Computed densities of crystals with the rutile structure

The densities shown here for 13 crystals with the rutile structure were obtained by calculation, with r2SCAN as the method and the unnamed code as the program. Unlike the other columns, the mean atomic mass needs no calculation beyond the chemical formula.

| crystal | density (g/cm³) | mean atomic mass (u) |
|---|---|---|
| Hf2N | 13.4 | 123.66 |
| BiSe2 | 6.4 | 122.31 |
| PbSe2 | 6.5 | 121.71 |
| InSb2 | 5.8 | 119.45 |
| TiTe2 | 5.9 | 101.02 |
| InSe2 | 5.4 | 90.92 |
| PbS2 | 5.6 | 90.44 |
| HgS2 | 5.2 | 88.24 |
| PbF2 | 6.6 | 81.73 |
| PbO2 | 9.4 | 79.73 |
| Zr2N | 6.7 | 65.48 |
| SnP2 | 4.1 | 60.22 |
| RuO2 | 7.1 | 44.36 |

- No crystal in the table exceeds Hf2N in density, which reaches 13.4 g/cm³ there, and none falls below SnP2, at 4.1 g/cm³.
- In this set, the density does not follow the mean atomic mass in any recognisable way.
- Hf2N and PbSe2 have nearly the same mean atomic mass, 123.66 u and 121.71 u, yet their densities differ clearly: 13.4 g/cm³ against 6.5 g/cm³.
- If we change only one element and move it down its group, the density does not change in one direction: PbO2 9.4 g/cm³, PbS2 5.6 g/cm³, PbSe2 6.5 g/cm³.